Outward shift of the neighbours and maximum shift of a host atom for a set of point defects in crystals that contain gallium

Using tblite and GFN1-xTB, we calculated the outward shift of the neighbours and maximum shift of a host atom of 17 point defects in crystals that contain gallium, and the table that follows lists them for each crystal.

| crystal | crystal structure | defect | mean outward shift of neighbours (Å) | max. shift of a host atom (Å) |
|---|---|---|---|---|
| Al2Ga2SbAs3 | Amm2 | As vacancy (site 2 of 2), cell of 47 atoms | -0.518 | 0.692 |
| GaIn3AsP3 | R3m | As vacancy, cell of 31 atoms | -0.483 | 0.535 |
| Ga2AsP | P-4m2 | As vacancy, +1% biaxial strain in the (001) plane, cell of 31 atoms | -0.404 | 0.537 |
| GaAlAs2 | R3m | As vacancy (next to 1 Al and 3 Ga), cell of 27 atoms | -0.350 | 0.582 |
| Al2Ga4As3P3 | Cm | As vacancy (next to 2 Al and 2 Ga), cell of 35 atoms | -0.310 | 0.599 |
| Al2Ga5As6P | R3m | As vacancy (site 1 of 6), cell of 41 atoms | -0.255 | 0.730 |
| Ga5InP6 | Cm | P vacancy (site 5 of 6), cell of 23 atoms | -0.187 | 0.593 |
| AlGa4In3P8 | Pm | Ga-on-In antisite (site 2 of 3), cell of 32 atoms | -0.140 | 0.157 |
| Ga2In2AsP3 | Cmm2 | As-on-In antisite, cell of 32 atoms | -0.133 | 0.447 |
| AlGaInP3 | P3m1 | P-on-Ga antisite, cell of 24 atoms | -0.084 | 0.295 |
| Al4Ga3As7 | R3m | Al-on-Ga antisite (site 1 of 3), cell of 42 atoms | -0.065 | 0.083 |
| Al2GaAsP2 | Cm | Ga-on-Al antisite (site 2 of 4), cell of 24 atoms | 0.060 | 0.064 |
| Al2GaAs2P | P3m1 | Ga-on-Al antisite (next to 1 As and 3 P), cell of 24 atoms | 0.061 | 0.073 |
| Al2Ga2AsP3 | Pmm2 | Ga-on-Al antisite, cell of 32 atoms | 0.064 | 0.067 |
| AlGaInAs3 | P3m1 | Ga-on-Al antisite, cell of 24 atoms | 0.067 | 0.158 |
| AlGa5As6 | R3 | Ga-on-Al antisite, cell of 48 atoms | 0.067 | 0.067 |
| Ga5SbAs4 | Cm | Sb-on-As antisite (site 2 of 4), cell of 30 atoms | 0.139 | 0.171 |

Crystals with a larger maximum shift of a host atom tend to have a smaller outward shift of the neighbours. Not every pair follows the trend. Compare the Sb-on-As antisite in Ga5SbAs4 and the Ga-on-Al antisite in Al2GaAsP2: the maximum shift of a host atom is 0.171 Å for the Sb-on-As antisite in Ga5SbAs4 and 0.064 Å for the Ga-on-Al antisite in Al2GaAsP2, while the outward shift of the neighbours is 0.139 Å and 0.060 Å, so here the outward shift of the neighbours is larger for the crystal whose maximum shift of a host atom is larger. Another counterexample is found in the As vacancy in Al2Ga5As6P and the As vacancy in GaIn3AsP3, since the As vacancy in Al2Ga5As6P has the larger maximum shift of a host atom of the two (0.730 Å, compared with 0.535 Å for the As vacancy in GaIn3AsP3) and yet its outward shift of the neighbours, -0.255 Å, is larger than the -0.483 Å of the As vacancy in GaIn3AsP3. Of all the crystals here, the As vacancy in Al2Ga5As6P has the largest maximum shift of a host atom (0.730 Å), while the Ga-on-Al antisite in Al2GaAsP2 has the smallest (0.064 Å).